Below you'll find maximum atomic spin moment and maximum shift of a host atom for 7 silicon vacancies. These are calculated values. I used the unnamed code with PBE.

| crystal | crystal structure | defect | max. spin moment of an atom (μB) | max. shift of a host atom (Å) |
|---|---|---|---|---|
| SiO2 | Imma | Si vacancy, cell of 35 atoms | 0.7 | 0.870 |
| Si2GeSnO8 | Cmmm | Si vacancy, cell of 23 atoms | 0.5 | 0.308 |
| Zr2HfTiSi4O16 | C2 | Si vacancy (site 1 of 3), cell of 23 atoms | 0.6 | 0.273 |
| ZrHfSi2O8 | I-4 | Si vacancy (site 2 of 2), cell of 59 atoms | 0.6 | 0.200 |
| Si3N4 | I-43d | Si vacancy, cell of 27 atoms | 0.4 | 0.163 |
| V3Co2NiSi3 | P3m1 | Si vacancy (next to 1 Co and 3 Ni), cell of 35 atoms | 0.4 | 0.083 |
| YTiSi | P4/nmm | Si vacancy, cell of 23 atoms | 0.4 | 0.040 |

There is a rough trend. A larger maximum shift of a host atom mostly comes with a larger maximum atomic spin moment. Compare the Si vacancy in Si2GeSnO8 with the Si vacancy in ZrHfSi2O8. The Si vacancy in Si2GeSnO8 has a larger maximum shift of a host atom (0.308 Å against 0.200 Å). Its maximum atomic spin moment, though, is smaller: 0.5 μB against 0.6 μB. Of all these crystals, the Si vacancy in SiO2 has the largest maximum shift of a host atom and the Si vacancy in YTiSi the smallest. The values are 0.870 Å and 0.040 Å.